### Crystals that contain molybdenum compared by Fermi velocity, density and density of states near the Fermi level

Calculated with r2SCAN in GPAW 26.7.0, the Fermi velocity, density and density of states near the Fermi level of 10 crystals that contain molybdenum are collected in the table below.

| crystal | mean Fermi velocity (×10⁵ m/s) | density (g/cm³) | DOS within 0.2 eV of the Fermi level (states/eV per atom) |
|---|---|---|---|
| PtRh2Mo (Pmm2) | 3.6 | 14.12 | 1.03 |
| ZrMoSi2 (Pmm2) | 5.5 | 6.13 | 0.46 |
| Ag2Mo (Immm) | 4.1 | 10.36 | 0.69 |
| HfMoSi2 (Pmm2) | 5.7 | 8.50 | 0.43 |
| TiNbMo2 (Imm2) | 4.3 | 8.46 | 0.83 |
| TiMo (Cmme) | 3.0 | 7.35 | 1.31 |
| CuMo (P4/nmm) | 4.5 | 9.50 | 0.57 |
| W2Mo (Immm) | 7.0 | 15.80 | 0.69 |
| MoB (Cmcm) | 6.0 | 8.60 | 0.42 |
| WMo3 (P2/m) | 7.6 | 12.43 | 0.52 |

The highest density of states near the Fermi level in the table belongs to TiMo (1.31 states/eV per atom), the lowest to MoB (0.42 states/eV per atom). Where density of states near the Fermi level is higher, Fermi velocity is usually lower. One exception: W2Mo has the higher density of states near the Fermi level (0.69 states/eV per atom against 0.46 states/eV per atom for ZrMoSi2), yet its Fermi velocity (7.0 ×10⁵ m/s) is higher than that of ZrMoSi2 (5.5 ×10⁵ m/s).